# Crystals that contain nickel compared by net spin moment per atom and degree of spin polarisation near the Fermi level

We calculate the net spin moment per atom and degree of spin polarisation near the Fermi level of 12 crystals that contain nickel with PW91, using VASP 6.6.1, and collect the results in the table below. We use crystal structures that were previously relaxed with PBE. We take the mean atomic mass from the formula, so it does not depend on the calculations.

```
crystal      structure  net moment per atom (μB)  degree of spin polarisation (%)  mean atomic mass (u)
MnCoNi3Pt3        P4mm                     1.026                               53                   109
MnFeNi3Pt3        P4mm                     1.167                               33                   109
Co3Ni2W2          I4mm                     0.705                               54                    95
ZnFeNiAu          Pmm2                     0.792                               60                    94
FeNi2Ir           Pmm2                     0.999                                6                    91
ZnFeNiAg          Pmm2                     0.777                               53                    72
Sc2Ni2I3N3       P-6m2                     0.133                               27                    63
Fe2Co3Ni2         I4mm                     1.559                               59                    58
Fe2Ni           I4/mmm                     1.851                               34                    57
MgZnFeNi          Pmm2                     0.706                               40                    51
Sc2Ni2Br3N3      P-6m2                     0.213                               25                    49
Fe2CoNiB4           Pm                     0.160                               57                    34
```

The degree of spin polarisation near the Fermi level ranges from 6 % for FeNi2Ir to 60 % for ZnFeNiAu. Knowing the net spin moment per atom of a crystal here says little about its degree of spin polarisation near the Fermi level. Separating the 4 crystals that contain cobalt from the rest gives mean values of degree of spin polarisation near the Fermi level of 56 % and 35 %, respectively.